Crystals of space group P3m1 compared by bulk modulus, density and volume per atom

Using UPET 0.3.1 with PET-OMat-S+D3(BJ), we obtained the bulk modulus, density and volume per atom of 18 crystals of space group P3m1, listed in the table below. Mean atomic masses are taken from the formulas and do not depend on the calculations.

```json
[
  {"crystal": "ZnCdO2", "bulk modulus (GPa)": 109.56, "density (g/cm³)": 6.10, "volume per atom (Å³)": 14.3, "mean atomic mass (u)": 52.45},
  {"crystal": "Al2GaP3", "bulk modulus (GPa)": 85.98, "density (g/cm³)": 2.96, "volume per atom (Å³)": 20.2, "mean atomic mass (u)": 36.10},
  {"crystal": "Be3HgSeS3", "bulk modulus (GPa)": 78.52, "density (g/cm³)": 4.88, "volume per atom (Å³)": 17.1, "mean atomic mass (u)": 50.35},
  {"crystal": "MgZn2SeS2", "bulk modulus (GPa)": 65.17, "density (g/cm³)": 3.85, "volume per atom (Å³)": 21.5, "mean atomic mass (u)": 49.69},
  {"crystal": "Al2GaSbAs2", "bulk modulus (GPa)": 62.20, "density (g/cm³)": 4.40, "volume per atom (Å³)": 24.9, "mean atomic mass (u)": 65.88},
  {"crystal": "AlGa2In3As6", "bulk modulus (GPa)": 60.56, "density (g/cm³)": 5.17, "volume per atom (Å³)": 25.7, "mean atomic mass (u)": 80.03},
  {"crystal": "MgZn2CdSe2S2", "bulk modulus (GPa)": 59.41, "density (g/cm³)": 4.38, "volume per atom (Å³)": 23.2, "mean atomic mass (u)": 61.19},
  {"crystal": "Zn3HgSe4", "bulk modulus (GPa)": 57.15, "density (g/cm³)": 6.09, "volume per atom (Å³)": 24.3, "mean atomic mass (u)": 89.08},
  {"crystal": "Ga2SbAs", "bulk modulus (GPa)": 56.92, "density (g/cm³)": 5.39, "volume per atom (Å³)": 25.9, "mean atomic mass (u)": 84.03},
  {"crystal": "Mo4Te3Se4S", "bulk modulus (GPa)": 55.67, "density (g/cm³)": 7.34, "volume per atom (Å³)": 21.0, "mean atomic mass (u)": 92.88},
  {"crystal": "Mg3HgSeS3", "bulk modulus (GPa)": 55.10, "density (g/cm³)": 3.88, "volume per atom (Å³)": 24.0, "mean atomic mass (u)": 56.08},
  {"crystal": "Mo4Te3Se5", "bulk modulus (GPa)": 50.10, "density (g/cm³)": 7.55, "volume per atom (Å³)": 21.3, "mean atomic mass (u)": 96.79},
  {"crystal": "Mg2TeS", "bulk modulus (GPa)": 44.88, "density (g/cm³)": 3.18, "volume per atom (Å³)": 27.2, "mean atomic mass (u)": 52.07},
  {"crystal": "Hf2SeS3", "bulk modulus (GPa)": 41.85, "density (g/cm³)": 6.63, "volume per atom (Å³)": 22.2, "mean atomic mass (u)": 88.69},
  {"crystal": "GaIn3Te2S2", "bulk modulus (GPa)": 28.94, "density (g/cm³)": 5.19, "volume per atom (Å³)": 29.3, "mean atomic mass (u)": 91.69},
  {"crystal": "Ga2In2TeSe3", "bulk modulus (GPa)": 28.29, "density (g/cm³)": 5.41, "volume per atom (Å³)": 28.2, "mean atomic mass (u)": 91.70},
  {"crystal": "AlGa3Te2Se2", "bulk modulus (GPa)": 28.01, "density (g/cm³)": 4.96, "volume per atom (Å³)": 27.2, "mean atomic mass (u)": 81.16},
  {"crystal": "GaIn3Te4", "bulk modulus (GPa)": 25.47, "density (g/cm³)": 5.69, "volume per atom (Å³)": 33.7, "mean atomic mass (u)": 115.57}
]
```

Of all entries, ZnCdO2 has the highest bulk modulus, 109.56 GPa, and GaIn3Te4 the lowest, 25.47 GPa. The volume per atom and the bulk modulus tend to move in opposite directions. Where the volume per atom is larger, the bulk modulus is mostly lower. Compare Al2GaSbAs2 and Mo4Te3Se5: the volume per atom is 24.9 Å³ for Al2GaSbAs2 and 21.3 Å³ for Mo4Te3Se5, while the bulk modulus is 62.20 GPa and 50.10 GPa. Against the tendency, the bulk modulus of Al2GaSbAs2 is higher. Averaged over the 7 crystals that contain tellurium, the bulk modulus is 37.34 GPa. The remaining crystals average 66.58 GPa.